Calculated gap between filled and empty levels and defect formation energy of point defects in crystals that contain germanium

For this report, the gap between filled and empty levels and defect formation energy of 8 point defects in crystals that contain germanium were calculated with PBE using CP2K 2026.2, and the results are collected in the following table.

```
crystal     crystal structure                                      defect  gap between filled and empty levels (eV)  defect formation energy (eV)
SiGe3                   P-4m2         Ge-on-Si antisite, cell of 32 atoms                                     0.147                         0.012
Si2Ge4SnPb                I-4           Si interstitial, cell of 33 atoms                                     0.000                         2.739
SrCaGe                   Pnma                Ge vacancy, cell of 23 atoms                                     0.000                         2.978
Si5Ge3                    R3m  Ge vacancy (site 2 of 3), cell of 31 atoms                                     0.000                         3.010
Si3Ge                    P3m1           Ge interstitial, cell of 37 atoms                                     0.000                         3.644
Si3Ge3N8                  P-6           Ge interstitial, cell of 29 atoms                                     0.194                         5.281
ZrTi2GeO8                  Pm   O vacancy (site 7 of 8), cell of 23 atoms                                     0.499                         5.849
HfGeO4                 I4_1/a         Ge-on-Hf antisite, cell of 24 atoms                                     1.716                         8.504
```

The 5 crystals that contain silicon have a mean gap between filled and empty levels of 0.068 eV, compared with 0.738 eV for the rest. There is a tendency in the table for a higher defect formation energy to go together with a larger gap between filled and empty levels, even if not every crystal fits it. One exception can be seen when comparing the Ge vacancy in Si5Ge3 with the Ge-on-Si antisite in SiGe3. Although the Ge vacancy in Si5Ge3 has the higher defect formation energy (3.010 eV against 0.012 eV), its gap between filled and empty levels of 0.000 eV is smaller than that of the Ge-on-Si antisite in SiGe3, which is 0.147 eV. The defects are taken to be neutral, and their energies are given for atoms exchanged with the pure elements.